**Band gaps of crystals of two elements**

The table lists band gaps for 10 crystals of two elements, calculated with G0W0@PBE in VASP. All calculations used structures relaxed earlier with r2SCAN. The mean atomic mass requires no calculation, only the formula.

| crystal | structure | band gap (eV) | mean atomic mass (u) |
|---|---|---|---|
| NaF | rock salt | 10.88 | 21.0 |
| Ga2O3 | R-3c | 4.66 | 37.5 |
| SrS | rock salt | 3.98 | 59.8 |
| MgC2 | I4/mmm | 3.24 | 16.1 |
| AsF3 | Fm-3m | 3.19 | 33.0 |
| K3Sb | Fm-3m | 1.44 | 59.8 |
| Si11Ge | C2 | 1.08 | 31.8 |
| CdS | rock salt | 0.97 | 72.2 |
| OsSb2 | Pnnm | 0.77 | 144.6 |
| HfN | rock salt | 0.00 | 96.2 |

The band gap is largest for NaF (10.88 eV) and smallest for HfN (0.00 eV). A higher mean atomic mass tends to go with a smaller band gap, with some exceptions. The trend does not hold for SrS and Si11Ge. SrS has the higher mean atomic mass, 59.8 u against 31.8 u, but its band gap is larger, 3.98 eV against 1.08 eV.